Listed below are 10 crystals of space group I4/mcm that contain lead together with their mean nearest-neighbour distance and band gap, as calculated with PBE in GPAW.

```
crystal  mean nearest-neighbour distance (Å)  band gap (eV)
PdPb2                                 2.9972          0.000
AuPb2                                 3.0741          0.000
RhPb2                                 2.9391          0.000
PbB2C2                                1.8271          0.000
HgPb2                                 3.1952          0.000
CdPbTe2                               3.0400          0.203
CsPbI3                                3.3836          1.550
CsPbBr3                               3.1766          1.893
CsPbCl3                               3.0323          2.311
CsPbF3                                2.6025          3.043
```

No clear connection between the mean nearest-neighbour distance and the band gap emerges from these data. For the 4 crystals that contain caesium, the band gap averages 2.199 eV. The other crystals in the table average 0.034 eV. With a mean nearest-neighbour distance of 3.1952 Å for HgPb2 and 3.1766 Å for CsPbBr3, the two crystals are close in this respect, but their band gap values of 0.000 eV and 1.893 eV are clearly apart.